Calculated ionisation energy and net spin moment per atom for films that contain fluorine

The table lists the ionisation energy and net spin moment per atom of 6 films that contain fluorine, calculated with PBE in GPAW.

| crystal | crystal structure | film | ionisation energy (eV) | net moment per atom (μB) |
|---|---|---|---|---|
| Rb2KCrF6(110) | Fm-3m | 12.7 Å | 4.0 | 0.30 |
| NaMnF4(001) | P2_1/c | 8.4 Å | 6.6 | 0.67 |
| MgNiF4(100) | Cmmm | 9.9 Å | 6.9 | 0.33 |
| Cs2TlFeF6(110) | Fm-3m | 13.3 Å | 5.3 | 0.50 |
| NaFeF3(110) | Cmcm | 6.0 Å | 3.9 | 0.80 |
| CoNiF4(010) | Cmmm | 6.7 Å | 6.0 | 0.83 |

The ionisation energy shows no systematic dependence on the net spin moment per atom among these crystals. The smallest net spin moment per atom in the table is that of Rb2KCrF6(110) (0.30 μB), and the largest net spin moment per atom is that of CoNiF4(010) (0.83 μB).